Crystals that contain molybdenum: densities of states near the Fermi level

This table gathers calculated densities of states near the Fermi level for 7 crystals that contain molybdenum. The calculations were done in VASP 6.6.1 with revTPSS. Before these calculations, the structures were relaxed with a different method, r2SCAN. The mean atomic mass in the table is not a result of the calculations. It follows directly from the formula.

```
crystal            DOS within 0.2 eV of the Fermi level (states/eV per atom)  mean atomic mass (u)
AlMo (Cmmm)                                                              0.5                    61
WMoO6 (P4/mmm)                                                           0.2                    47
NbMoO5 (I4mm)                                                            0.3                    38
Nb2Mo2CN3 (P3m1)                                                         0.4                    54
W4MoN5 (P-6m2)                                                           0.5                    90
Ti3MoSi2 (P-3m1)                                                         0.7                    49
W3Mo (Cu3Au type)                                                        1.3                   162
```

W3Mo has the highest density of states near the Fermi level here, 1.3 states/eV per atom, while WMoO6 has the lowest density of states near the Fermi level, 0.2 states/eV per atom. On the whole, the mean atomic mass goes up with the density of states near the Fermi level: where the density of states near the Fermi level is higher, the mean atomic mass tends to be higher too. The tendency does not hold everywhere. Compare Ti3MoSi2 and AlMo: the density of states near the Fermi level is 0.7 states/eV per atom for Ti3MoSi2 and 0.5 states/eV per atom for AlMo, while the mean atomic mass is 49 u for Ti3MoSi2 and 61 u for AlMo, so the mean atomic mass of Ti3MoSi2 is lower.